# Electron affinity, ionisation energy and band gap of films that contain selenium: calculated values

The table lists the electron affinity, ionisation energy and band gap of 14 films that contain selenium, as calculated with WC in GPAW 26.7.0. Relaxation of the crystal structures was carried out earlier with PBE.

| crystal | crystal structure | film | electron affinity (eV) | ionisation energy (eV) | band gap (eV) |
|---|---|---|---|---|---|
| SnPb2SeS2(11-20) | P3m1 | 8.5 Å | 3.34 | 4.35 | 1.01 |
| Ti3Se2O4(001) | – | 7 Å, Se at the surface | 5.63 | 6.17 | 0.54 |
| CdSe(110) | zinc blende | 8.8 Å | 4.44 | 5.78 | 1.34 |
| Cd2SeS(11-20) | R3m | 8.6 Å | 4.46 | 5.88 | 1.42 |
| Zn2SeS(11-20) | R3m | 7.9 Å | 3.87 | 5.95 | 2.08 |
| Pb2SeS(110) | P4/mmm | 12.2 Å | 3.51 | 4.55 | 1.04 |
| ZnSe2(110) | Pa-3 | 9.0 Å | 4.36 | 5.16 | 0.81 |
| PbSe(001) | rock salt | 18.6 Å | 3.84 | 4.60 | 0.77 |
| BiSbTe2Se(010) | Cm | 8.5 Å | 3.95 | 4.85 | 0.90 |
| Mg3Si3Se2O7(001) | – | 7 Å, Se at the surface | 3.95 | 4.93 | 0.97 |
| GeSn2Te2Se(11-20) | P3m1 | 4.3 Å | 3.75 | 4.74 | 1.00 |
| SiSnSeO3(100) | – | 9 Å, Se at the surface | 4.55 | 5.01 | 0.46 |
| KNaSe(001) | Pnma | 8.8 Å | 1.51 | 3.33 | 1.82 |
| Li3PSe2S2(100) | P-42_1m | 15.4 Å | 4.12 | 5.91 | 1.80 |

Where the ionisation energy is higher, the electron affinity is mostly larger too. Against the trend, a higher ionisation energy is found for Zn2SeS(11-20) than for SiSnSeO3(100) (5.95 eV and 5.01 eV), whereas the electron affinity of Zn2SeS(11-20) is smaller: 3.87 eV, compared with 4.55 eV. The mean ionisation energy is 4.50 eV for the 3 crystals that contain lead and 5.25 eV for all others. The lowest ionisation energy was calculated for KNaSe(001) and the highest for Ti3Se2O4(001), with values of 3.33 eV and 6.17 eV respectively.